Results for iron-doped crystals that contain sulfur: distance to the site's neighbours and change in volume per atom

The following values are calculated, not measured: distance to the site's neighbours and change in volume per atom for 10 iron-doped crystals that contain sulfur, obtained with r2SCAN+D3(BJ) in VASP.

```
crystal    crystal structure                      defect  mean distance to neighbours (Å)  change in volume (%)
WSeS                   P-6m2  Fe-doped, cell of 24 atoms                           2.3755                 -0.22
WMoSe2S2               P-3m1  Fe-doped, cell of 36 atoms                           2.4558                 -0.25
WMoSeS3                 P3m1  Fe-doped, cell of 24 atoms                           2.3532                 -0.36
WMo3S8                  Imm2  Fe-doped, cell of 24 atoms                           2.3436                 -0.36
W3MoS8                  Pmm2  Fe-doped, cell of 24 atoms                           2.3583                 -0.38
Mo2SeS3                 Imm2  Fe-doped, cell of 24 atoms                           2.4143                 -0.45
SiS2               CdI2 type  Fe-doped, cell of 27 atoms                           2.2931                 -0.49
GeS2                P4_2/nmc  Fe-doped, cell of 24 atoms                           2.2233                 -0.57
TaMoSe2S2              P-6m2  Fe-doped, cell of 24 atoms                           2.3465                 -2.46
NbWS4                  P-6m2  Fe-doped, cell of 24 atoms                           2.3214                 -2.57
```

The distance to the site's neighbours and the change in volume per atom broadly rise together. Crystals with a larger distance to the site's neighbours mostly also have a larger change in volume per atom. An exception is Fe-doped Mo2SeS3: its distance to the site's neighbours (2.4143 Å) is larger than that of Fe-doped WMoSeS3 (2.3532 Å), yet its change in volume per atom (-0.45 %) is smaller than that of Fe-doped WMoSeS3 (-0.36 %). Fe-doped NbWS4 shows the smallest change in volume per atom (-2.57 %), and Fe-doped WSeS the largest (-0.22 %).